Below are 7 tellurium vacancies in crystals that contain tellurium. Their gap between filled and empty levels, outward shift of the neighbours and maximum shift of a host atom come from rev-vdW-DF2 calculations run in VASP 6.6.1.

```
crystal,crystal structure,defect,gap between filled and empty levels (eV),mean outward shift of neighbours (Å),max. shift of a host atom (Å)
WMoTe2Se2,P3m1,"Te vacancy (next to 3 Mo), cell of 23 atoms",0.0,-0.06,0.09
MoTeSe,P6_3mc,"Te vacancy, cell of 23 atoms",0.2,-0.07,0.09
WMo3Te4Se4,Pm,"Te vacancy (site 2 of 4), cell of 23 atoms",0.1,-0.08,0.10
Sc2Ge2Te5,P-3m1,"Te vacancy (next to 6 Ge), cell of 35 atoms",0.3,-0.15,0.15
ScGe2SbTe5,P3m1,"Te vacancy (next to 3 Ge and 3 Sc), cell of 35 atoms",0.5,-0.19,0.55
ScGeBi3Te7,P3m1,"Te vacancy (site 4 of 7), cell of 35 atoms",0.4,-0.25,0.26
Te,P3_221,"Te vacancy, +1.6% biaxial strain in the (0001) plane, cell of 26 atoms",0.0,-0.39,0.42
```

- Crystals with a larger outward shift of the neighbours mostly have a smaller maximum shift of a host atom, though not in every case.
- Compare the Te vacancy in ScGe2SbTe5 and the Te vacancy in ScGeBi3Te7: the outward shift of the neighbours is -0.19 Å for the Te vacancy in ScGe2SbTe5 and -0.25 Å for the Te vacancy in ScGeBi3Te7, while the maximum shift of a host atom is 0.55 Å and 0.26 Å. So here the larger outward shift of the neighbours goes with the larger maximum shift of a host atom.
- The outward shift of the neighbours is largest for the Te vacancy in WMoTe2Se2 (-0.06 Å) and smallest for the Te vacancy in Te (-0.39 Å).